I calculated the band gaps of 18 crystals that contain strontium with LDA in PySCF, and the table below lists the results. The structures are not relaxed at this level. I took them from a PBE relaxation done beforehand. I took the mean atomic mass from the formula, not from the calculations.

| crystal | mean atomic mass (u) | band gap (eV) |
|---|---|---|
| SrTiAl2O6 (R32) | 29 | 1.8 |
| SrCaTi2O6 (P4/mmm) | 32 | 1.7 |
| SrTiO3 (cubic perovskite) | 37 | 1.7 |
| SrTiO3 (I4/mcm) | 37 | 1.8 |
| SrCaZr2O6 (P4/mmm) | 41 | 3.1 |
| Sr2ZrTiO6 (Fm-3m) | 41 | 2.2 |
| SrCaSn2O6 (P4/mmm) | 46 | 0.8 |
| Sr2ZrSnO6 (P4/mmm) | 48 | 2.0 |
| BaSrHfTiO6 (Pmm2) | 55 | 2.4 |
| SrCuP (P6_3/mmc) | 61 | 0.0 |
| SrHfO3 (cubic perovskite) | 63 | 3.7 |
| BaSrHf2O6 (Fm-3m) | 68 | 3.6 |
| BaSrHf2O6 (I-42m) | 68 | 3.9 |
| BaSrHf2O6 (P4_2/mcm) | 68 | 3.8 |
| BaSrHf2O6 (P4/nbm) | 68 | 3.8 |
| Sr2SeS (P4/mmm) | 72 | 2.5 |
| SrSi2Sn2 (P-3m1) | 76 | 0.0 |
| BaSrTi2Se6 (P4/mmm) | 79 | 0.0 |

I split the table: the 6 crystals that contain hafnium average 3.5 eV in band gap, the remaining ones 1.5 eV. In these crystals the mean atomic mass and the band gap look unrelated.

I expect these LDA band gaps to be on the low side compared with measurements.